For 9 crystals of space group P-31m, the volume per atom and density were calculated in UPET 0.3.1 at the PET-OMat-S level and are listed below. Mean atomic masses were derived from the formulas, not obtained from the calculations.

| crystal | volume per atom (Å³) | mean atomic mass (u) | density (g/cm³) |
|---|---|---|---|
| Li2ZrF6 | 11.51 | 24.34 | 3.51 |
| CdSn2Cl6 | 29.19 | 62.50 | 3.56 |
| CrP2O6 | 9.40 | 23.33 | 4.12 |
| PbAs2O6 | 13.26 | 50.34 | 6.30 |
| BaW2O6 | 16.39 | 66.78 | 6.77 |
| PtAs2O6 | 11.24 | 48.99 | 7.24 |
| Fe2N | 9.26 | 41.90 | 7.51 |
| W2N | 12.46 | 127.23 | 16.96 |
| Fe2Ir7 | 13.98 | 161.91 | 19.23 |

Crystals with a larger volume per atom mostly have a higher mean atomic mass as well, though not in every case. Against the tendency, CdSn2Cl6 shows a larger volume per atom than W2N (29.19 Å³ vs. 12.46 Å³), while its mean atomic mass is lower (62.50 u vs. 127.23 u).